### Table of formation energy, volume per atom and effective electron mass for crystals of four elements

I calculated the formation energy, volume per atom and effective electron mass for 9 crystals of four elements with PBE, using GPAW 26.7.0, and list the results below.

| crystal | structure | formation energy (eV/atom) | volume per atom (Å³) | electron mass (mₑ) |
|---|---|---|---|---|
| HfGe2SnO8 | I-4m2 | −2.00 | 12.00 | 0.3 |
| KScZn2F8 | Cm | −2.84 | 14.38 | 0.6 |
| ZnCdGe2O6 | R3 | −1.47 | 11.11 | 0.2 |
| LiTl2Bi3Se6 | C2/m | −0.51 | 28.86 | 0.2 |
| Pt3PO4F3 | R3 | −0.84 | 16.32 | 0.8 |
| Y2ScAlO6 | R-3 | −3.36 | 11.63 | 0.9 |
| MgCd5Se3S3 | P3m1 | −0.75 | 27.23 | 0.1 |
| TiGe2SnO6 | Amm2 | −1.69 | 13.26 | 0.7 |
| MgZn2Cd3S6 | P3m1 | −0.82 | 23.45 | 0.2 |

I find the largest value of formation energy for LiTl2Bi3Se6, −0.51 eV/atom, and the smallest for Y2ScAlO6, −3.36 eV/atom. Crystals with a larger volume per atom mostly have a higher formation energy as well. KScZn2F8 and ZnCdGe2O6 go against this: KScZn2F8 has the larger volume per atom of the two (14.38 Å³ against 11.11 Å³), yet its formation energy is lower (−2.84 eV/atom against −1.47 eV/atom).